Mean nearest-neighbour distances of crystals that contain cadmium

For this exercise we take 20 crystals that contain cadmium and tabulate their mean nearest-neighbour distances, values that were calculated with PBE using ABINIT. The mean atomic mass in the table is not a result of the calculations but follows directly from the formula.

| crystal | structure | mean nearest-neighbour distance (Å) | mean atomic mass (u) |
|---|---|---|---|
| ZnCdSe2 | R3m | 2.53 | 83.93 |
| ZnCd2Te3 | I-4m2 | 2.78 | 112.17 |
| CdZnS2 | P3m1 | 2.41 | 60.48 |
| Cd4SeS3 | Amm2 | 2.58 | 78.10 |
| Zn2CdO3 | I-4m2 | 2.04 | 48.53 |
| Cd3SnTe4 | P4/mmm | 3.05 | 120.79 |
| Sc2CdSe4 | P-42m | 2.60 | 74.03 |
| YCd3 | Fm-3m | 3.12 | 106.53 |
| MgCdGe2O4 | Pm | 1.95 | 43.25 |
| ZnCdO2 | P-4m2 | 2.06 | 52.45 |
| CdMoSiO6 | P312 | 1.88 | 36.94 |
| MgCd3S4 | Amm2 | 2.52 | 61.22 |
| Zn3CdO4 | Amm2 | 2.02 | 46.57 |
| CdHgTeSe | R3m | 2.75 | 129.89 |
| Zn2Cd3HgTe6 | P3m1 | 2.78 | 119.51 |
| InCd | WC type | 3.27 | 113.61 |
| YCd2Ge2 | P-3m1 | 2.78 | 91.80 |
| ZnCdSn2O6 | R3 | 2.08 | 51.12 |
| BaCd2P2 | P-3m1 | 2.81 | 84.82 |
| HgCdTe2 | P3m1 | 2.87 | 142.05 |

As a rule, though not without exceptions, a higher mean atomic mass goes together with a larger mean nearest-neighbour distance in this table. CdHgTeSe and YCd3 go against this tendency. CdHgTeSe has the higher mean atomic mass (129.89 u against 106.53 u), yet its mean nearest-neighbour distance is smaller: 2.75 Å against 3.12 Å. A second exception appears when HgCdTe2 is compared with InCd. HgCdTe2 has the higher mean atomic mass (142.05 u against 113.61 u), yet its mean nearest-neighbour distance of 2.87 Å is smaller than the 3.27 Å found for InCd. Of all the crystals in the table, InCd has the largest mean nearest-neighbour distance, 3.27 Å, and CdMoSiO6 the smallest, 1.88 Å.